### Density and lattice parameter a of selected crystals of the Cu3Au type

The table lists the density and lattice parameter a of 15 crystals of the Cu3Au type, calculated with PBE in VASP.

| crystal | density (g/cm³) | a (Å) |
|---|---|---|
| GaH3 | 4.38 | 3.020 |
| HfC3 | 9.35 | 3.366 |
| YB3 | 4.36 | 3.591 |
| BP3 | 3.40 | 3.702 |
| Nb3C | 8.23 | 3.885 |
| ZrIr3 | 17.63 | 3.977 |
| Hf3B | 12.96 | 4.123 |
| Al3Cl | 2.35 | 4.348 |
| Sn3C | 6.84 | 4.496 |
| LiSc3 | 2.52 | 4.538 |
| CaHf3 | 9.76 | 4.609 |
| Na3Mo | 2.78 | 4.620 |
| Pb3F | 10.12 | 4.719 |
| Ba3Au | 5.75 | 5.602 |
| Ba3Mg | 3.58 | 5.873 |

The density and the lattice parameter a appear unrelated for these crystals. Ba3Mg has the largest lattice parameter a in the table (5.873 Å) and GaH3 the smallest (3.020 Å).